This table lists the elastic constant C13, minimum optical phonon frequency and elastic constant C12 of 9 crystals of space group R3. All values were calculated with MACE-MPA-0 in MACE.

```
crystal,C13 (GPa),min. optical phonon at Γ (cm⁻¹),C12 (GPa)
Mg2TiGeSe6,31.04,33.21,53.38
Mg6TeSeS4,30.73,53.53,43.28
GaIn3S6,48.62,57.56,73.96
Sc2GaInS6,53.90,74.72,70.23
TiNi4Si3,136.32,83.25,141.40
LaAl2GaO6,95.95,112.42,141.64
NaLiNb2O6,19.58,129.28,76.34
ScGa5N6,74.06,134.27,105.55
ScGa3O6,108.83,148.02,155.58
```

In this set, ScGa3O6 has the highest minimum optical phonon frequency: 148.02 cm⁻¹. Mg2TiGeSe6 lies at the other end, with 33.21 cm⁻¹. There is a trend here. As the minimum optical phonon frequency goes up, the elastic constant C12 tends to go up too. Expect some exceptions. Not every pair follows the trend. For NaLiNb2O6 the minimum optical phonon frequency is 129.28 cm⁻¹ and the elastic constant C12 is 76.34 GPa. For TiNi4Si3 they are 83.25 cm⁻¹ and 141.40 GPa. So NaLiNb2O6 has the higher minimum optical phonon frequency, but its elastic constant C12 is lower. In this table, 3 crystals contain oxygen. Their mean minimum optical phonon frequency is 129.91 cm⁻¹. The remaining crystals average 72.76 cm⁻¹. Calculations of this kind do not tell us whether all of these crystals can be made. Some exist only on paper.